I calculated the maximum instantaneous d-shell moment and maximum lasting d-shell moment of 6 crystals of 5 elements with PBEsol+DMFT. The program used was w2dynamics 1.1.5 on the bands of Quantum ESPRESSO 7.5. The results are collected in the table. The atomic positions and cells were relaxed with HSE06 beforehand. The calculations assume a paramagnet at 600 K. Unlike the other values, the mean atomic mass is not a result of the calculations. It is taken from the formula.

```
crystal,mean atomic mass (u),max. instantaneous moment of a d shell (μB),max. lasting moment of a d shell (μB)
MnCuAgSiTe4 (I-4),95.6,4.85,4.833
MgMnCu4Si2S8 (Pm),40.4,4.81,4.790
BaCaInRuO6 (F-43m),48.9,2.67,2.361
BaCaGaRuO6 (F-43m),44.4,2.63,2.310
BaCaAlRuO6 (F-43m),40.1,2.60,2.273
BaCaRuBO6 (F-43m),38.5,2.56,2.205
```

The maximum instantaneous d-shell moment ranges from 2.56 μB for BaCaRuBO6 to 4.85 μB for MnCuAgSiTe4. Sorting the crystals by maximum instantaneous d-shell moment gives exactly the same order as sorting them by maximum lasting d-shell moment. There is no exception. In the series BaCaAlRuO6 2.60 μB, BaCaGaRuO6 2.63 μB, BaCaInRuO6 2.67 μB, one element is replaced by the next one down its group. Each step increases the maximum instantaneous d-shell moment.